## Calculated distance to the site's neighbours, change in volume per atom and substitution energy for copper-doped crystals

The values below were calculated, not measured. They cover distance to the site's neighbours, change in volume per atom and substitution energy for 16 copper-doped crystals and were obtained with PBEsol in VASP 6.6.1.

| crystal | crystal structure | defect | mean distance to neighbours (Å) | change in volume (%) | substitution energy (eV) |
|---|---|---|---|---|---|
| PtIr | Pmmn | Cu-doped, cell of 32 atoms | 2.72 | −0.64 | −0.08 |
| Ni2B | I4/mcm | Cu-doped, cell of 24 atoms | 2.46 | 0.52 | 0.58 |
| PdPtS2 | Pmm2 | Cu-doped, cell of 32 atoms | 2.27 | −0.17 | 0.64 |
| ZnCdTe2 | P3m1 | Cu-doped, cell of 36 atoms | 2.54 | −2.15 | 0.92 |
| MgAg3 | I4/mmm | Cu-doped, cell of 32 atoms | 2.83 | −1.20 | 1.10 |
| CdTe | zinc blende | Cu-doped, cell of 32 atoms | 2.56 | −2.36 | 1.12 |
| Cd3Pd | Cu3Au type | Cu-doped, cell of 32 atoms | 2.94 | −0.03 | 1.25 |
| Cd2SeS | P3m1 | Cu-doped, cell of 36 atoms | 2.37 | −1.99 | 1.36 |
| CdSe | zinc blende | Cu-doped, cell of 32 atoms | 2.40 | −2.33 | 1.40 |
| CoSi | P2_13 | Cu-doped, cell of 32 atoms | 2.54 | 0.86 | 1.60 |
| ZnS | P6_3mc | Cu-doped, cell of 36 atoms | 2.27 | −0.78 | 1.67 |
| ZnGeO3 | R-3 | Cu-doped, cell of 40 atoms | 2.02 | −0.18 | 2.45 |
| ZnCdO2 | P3m1 | Cu-doped, −0.75% biaxial strain in the (0001) plane, cell of 36 atoms | 1.99 | −0.24 | 2.56 |
| MgZnO2 | P3m1 | Cu-doped, cell of 36 atoms | 1.98 | −0.13 | 2.68 |
| MgZn2O3 | R3 | Cu-doped, cell of 24 atoms | 1.98 | −0.22 | 2.70 |
| MgCd3S4 | R3m | Cu-doped, cell of 32 atoms | 2.32 | −1.57 | 3.28 |

No clear relation between distance to the site's neighbours and change in volume per atom was found in this table. A mean change in volume per atom of −1.52 % was found for the 7 crystals that contain cadmium, and of −0.22 % for the others. With a distance to the site's neighbours of 2.56 Å, Cu-doped CdTe was close to Cu-doped CoSi at 2.54 Å. In change in volume per atom, however, the two stood apart, at −2.36 % and 0.86 %. At the top of the range in change in volume per atom stood Cu-doped CoSi with 0.86 %, and at the bottom Cu-doped CdTe with −2.36 %. The defects are neutral, and their energies are for atoms exchanged with the pure elements.